We calculated the Young's modulus and maximum zone-centre phonon frequency without LO shift of 16 crystals of four elements with SevenNet-l3i5 in SevenNet. The table gives the values.

| crystal | structure | Young's modulus (GPa) | max. phonon at Γ, no LO shift (cm⁻¹) |
|---|---|---|---|
| GaBSbAs | R3m | 76 | 555.0 |
| ZrAg2PbTe4 | Cmm2 | 9 | 218.6 |
| LaScSi2O7 | C2 | 146 | 941.2 |
| Ti2VCN2 | P3m1 | 379 | 623.4 |
| MgZn2SeS2 | P3m1 | 57 | 344.0 |
| AlGaCu2O4 | C2/m | 165 | 722.2 |
| Zn5TeSe3S | Imm2 | 55 | 270.3 |
| BaPd2AsP | P4mm | 60 | 244.2 |
| ZnAl6SnN8 | Pm | 243 | 754.4 |
| Al3CoNiPt | P4mm | 107 | 369.1 |
| Mn2Co4HgGe | R-3m | 106 | 284.9 |
| GaB3Sb2P2 | R3m | 135 | 814.6 |
| Al2CuAgO4 | P-6m2 | 150 | 728.7 |
| Al5InSb2As4 | Pmm2 | 64 | 345.4 |
| In3AuP2Te2 | P-4m2 | 40 | 309.1 |
| KLaZr2O6 | P4/mmm | 199 | 734.4 |

In this set, the maximum zone-centre phonon frequency without LO shift was highest for LaScSi2O7, with 941.2 cm⁻¹, and lowest for ZrAg2PbTe4, with 218.6 cm⁻¹. Crystals with a higher maximum zone-centre phonon frequency without LO shift mostly had a higher Young's modulus as well.

LaScSi2O7 did not follow this tendency. Its maximum zone-centre phonon frequency without LO shift was higher than that of Ti2VCN2 (941.2 cm⁻¹ against 623.4 cm⁻¹), yet its Young's modulus was lower, at 146 GPa against 379 GPa. A mean maximum zone-centre phonon frequency without LO shift of 781.6 cm⁻¹ was found for the 4 crystals that contain oxygen, and one of 427.8 cm⁻¹ for all others.